Band gap, density and lattice parameter a of crystals of space group R3m

For 6 crystals of space group R3m, the band gap, density and lattice parameter a below were calculated with MS-B86bl using VASP.

```
crystal       band gap (eV)  density (g/cm³)  a (Å)
Co2Ni2RuSi10          0.000             5.18  3.782
SnPbTe2               0.327             6.99  4.449
SnPbSe2               0.653             6.75  4.221
CdTe                  0.868             5.60  4.648
CdSe                  0.873             5.38  4.373
CdS                   1.469             4.61  4.192
```

Density and lattice parameter a tend to rise together: a higher density mostly means a larger lattice parameter a. Co2Ni2RuSi10 and CdS run against the tendency. Co2Ni2RuSi10 has the higher density, 5.18 g/cm³ against 4.61 g/cm³, yet the smaller lattice parameter a, 3.782 Å against 4.192 Å. The lattice parameter a is largest for CdTe and smallest for Co2Ni2RuSi10, at 4.648 Å and 3.782 Å.